Table of Fermi velocity, volume per atom and density for crystals of three elements

The table holds calculated Fermi velocity, volume per atom and density for 12 crystals of three elements. The method was r2SCAN+SOC, and the program was the unnamed code.

```
crystal     structure  mean Fermi velocity (×10⁵ m/s)  volume per atom (Å³)  density (g/cm³)
La2CdCu        P4/mmm                           3.596                 27.08              7.0
La2CuPd        P4/mmm                           4.401                 24.49              7.6
CuSbSe2          R-3m                           5.358                 21.39              6.7
MgCuSn   half-Heusler                           9.977                 19.64              5.8
Hf2TiN           Cmmm                           3.139                 16.36             10.6
Nb2AlC           R-3m                           4.173                 14.82              6.3
YHfC2            R-3m                           5.926                 14.22              8.5
TiWC             P3m1                           2.266                 12.49             10.8
ZrNbC2           R-3m                           6.571                 12.08              7.2
ZrTaC2           R-3m                           7.618                 11.98             10.3
MoSiC2           P3m1                           3.648                 11.62              5.3
ZrVC2            R-3m                           4.122                 10.89              6.3
```

Compare the density with the Fermi velocity. No clear pattern appears. The Fermi velocity ranges from 2.266 ×10⁵ m/s for TiWC to 9.977 ×10⁵ m/s for MgCuSn.